For each of 17 films with (111) faces, we calculated the work function, maximum atomic spin moment and mean nearest-neighbour distance with PBE, using GPAW, and the results are collected in the table below.

| crystal | crystal structure | film | work function (eV) | max. spin moment of an atom (μB) | mean nearest-neighbour distance (Å) |
|---|---|---|---|---|---|
| VPt3(111) | Cu3Au type | 9.0 Å | 5.2 | 1.20 | 2.6399 |
| CoRu(111) | – | 8 Å, Ru at the surface | 5.2 | 1.48 | 2.4949 |
| Ni2Cu3(111) | – | 10 Å, Ni at the surface | 5.1 | 0.41 | 2.5185 |
| Ni(111) | fcc | 8.1 Å | 5.1 | 0.74 | 2.4669 |
| Co(111) | fcc | 10.2 Å | 5.0 | 1.79 | 2.4561 |
| Ni3Au2(111) | – | 10 Å, Au at the surface | 5.0 | 0.73 | 2.4751 |
| Co3Cu2(111) | – | 10 Å, Cu at the surface | 5.0 | 1.68 | 2.4427 |
| CoNi(111) | – | 8 Å, Ni at the surface | 4.9 | 1.74 | 2.4686 |
| Fe3Pt(111) | Cu3Au type | 6.5 Å | 4.8 | 2.86 | 2.6311 |
| Co2Ag(111) | – | 7 Å, Co at the surface | 4.8 | 1.94 | 2.7143 |
| MnNi3(111) | Cu3Au type | 6.2 Å | 4.8 | 3.56 | 2.4943 |
| Ag2Ru(111) | antifluorite | 7.2 Å | 4.7 | 1.78 | 2.6483 |
| Ti3Ag(111) | Cu3Au type | 4.7 Å | 4.1 | 0.20 | 2.7612 |
| CeB6(111) | Pm-3m | 4.8 Å | 3.9 | 0.57 | 1.8012 |
| Fe(111) | bcc | 4.1 Å | 3.9 | 2.84 | 2.3331 |
| MnBe3B2(111) | – | 11 Å, Mn at the surface | 3.8 | 2.86 | 1.9870 |
| TiTa4(111) | – | 10 Å, Ti at the surface | 3.5 | 0.65 | 2.7129 |

The mean nearest-neighbour distance and the maximum atomic spin moment seem to vary independently in this set of crystals, with no clear pattern linking them. MnNi3(111) stands out with the largest maximum atomic spin moment in the table (3.56 μB), while the smallest maximum atomic spin moment belongs to Ti3Ag(111) (0.20 μB).